The data set covers 17 crystals that contain thallium. For each of them the table gives the maximum zone-centre phonon frequency without LO shift, Debye temperature and elastic constant C11, calculated with PET-MAD-S 1.6 in UPET.

```
crystal              max. phonon at Γ, no LO shift (cm⁻¹)  elastic Debye temperature (K)  C11 (GPa)
VTlC2 (R3m)                                         769.9                         287.79     189.66
TlSiP (R3m)                                         461.6                         265.34     105.20
Tl4C3 (R-3m)                                        459.6                         227.52     142.16
AlGa3TlP5 (R3m)                                     445.1                         359.78     135.82
InTlPN (R3m)                                        443.8                         251.43     126.54
TiTl2CdTe4 (I-42m)                                  266.2                         132.78      34.81
TlCuTe2 (I-42d)                                     177.1                         171.59      59.10
TlAgSe2 (I-42d)                                     176.0                         141.12      53.33
La2MgTlAg4 (P4/mmm)                                 165.9                         104.89      66.27
KTlCl2 (P-3m1)                                      151.2                         161.42      28.26
CsTlCl2 (P-3m1)                                     148.2                         120.36      21.81
Tl3Br2Cl (P-6m2)                                    139.8                         107.42      23.09
Lu2ScTl9 (P-3m1)                                    132.1                         109.76      71.68
KTlBr2 (P-3m1)                                      131.1                         125.45      21.58
Tl2BrCl (P4/mmm)                                    125.8                         117.52      41.33
Tl2BrCl (R-3m)                                      121.5                          96.51      27.13
KTlI2 (P-3m1)                                       117.8                         103.97      16.87
```

The Debye temperature is highest for AlGa3TlP5, at 359.78 K, and lowest for Tl2BrCl (R-3m), at 96.51 K. Crystals with a higher Debye temperature mostly have a higher maximum zone-centre phonon frequency without LO shift as well. KTlBr2 has a higher Debye temperature than La2MgTlAg4 (125.45 K against 104.89 K), yet its maximum zone-centre phonon frequency without LO shift is lower (131.1 cm⁻¹ against 165.9 cm⁻¹). Replacing one element by the next one down its group lowers the Debye temperature each time: KTlCl2 161.42 K, KTlBr2 125.45 K, KTlI2 103.97 K. The mean Debye temperature comes to 292.18 K over the 3 crystals that contain phosphorus, and to 143.44 K over all others.

Calculations of this kind do not show whether all of these crystals can be made, and some of them exist only on paper.